# Minimum direct gaps across a set of crystals of three elements

Using CP2K at the PBE+D4 level, we computed the minimum direct gaps of 8 crystals of three elements. The table collects these results. Keep in mind that the geometries come from a PBEsol relaxation carried out beforehand. The mean atomic mass in the table is not a result of the calculations. It follows from the formula alone.

```
crystal	structure	mean atomic mass (u)	minimum direct gap (eV)
CaMg2As2	P-3m1	48	1.6
BaCa2S3	P-3m1	52	2.5
SrMg2As2	P-3m1	57	1.6
CsCuCl3	C222_1	61	0.5
BaMg2As2	P-3m1	67	1.5
AlCuTe2	I-42d	86	1.2
ZnCdTe2	I-42d	108	1.0
Cd3Hg2Te5	I-4m2	138	0.2
```

The minimum direct gap ranges from 0.2 eV for Cd3Hg2Te5 to 2.5 eV for BaCa2S3. In most cases, the crystal with the larger minimum direct gap has the lower mean atomic mass.

A counterexample is found in AlCuTe2 and CsCuCl3: 1.2 eV against 0.5 eV in minimum direct gap, so AlCuTe2 has the larger minimum direct gap, but 86 u against 61 u in mean atomic mass, so its mean atomic mass is higher. Averaged over the 3 crystals that contain tellurium, the minimum direct gap is 0.8 eV. For the remaining crystals the average is 1.5 eV.